Crystals that contain gadolinium: elastic constant C11, maximum atomic spin moment and Fermi velocity

The following table gives calculated values of elastic constant C11, maximum atomic spin moment and Fermi velocity for 6 crystals that contain gadolinium. All calculations used PBEsol and were run in the unnamed code.

| crystal | C11 (GPa) | max. spin moment of an atom (μB) | mean Fermi velocity (×10⁵ m/s) |
|---|---|---|---|
| Gd2C (R-3m) | 132 | 7.077 | 2.8 |
| GdCd (CsCl type) | 69 | 7.192 | 3.0 |
| GdCu (CsCl type) | 108 | 6.973 | 4.4 |
| LiGd (CsCl type) | 38 | 7.246 | 2.5 |
| GdAg (CsCl type) | 89 | 7.011 | 3.9 |
| ThGd (CsCl type) | 11 | 7.061 | 3.2 |

At one end of the maximum atomic spin moment range stands LiGd with 7.246 μB. At the other end stands GdCu with 6.973 μB. In general, the higher the Fermi velocity, the smaller the maximum atomic spin moment, although the trend is not strict. An exception: GdCd has a higher Fermi velocity than Gd2C (3.0 ×10⁵ m/s and 2.8 ×10⁵ m/s), but the maximum atomic spin moment of GdCd, 7.192 μB, is larger than that of Gd2C, 7.077 μB.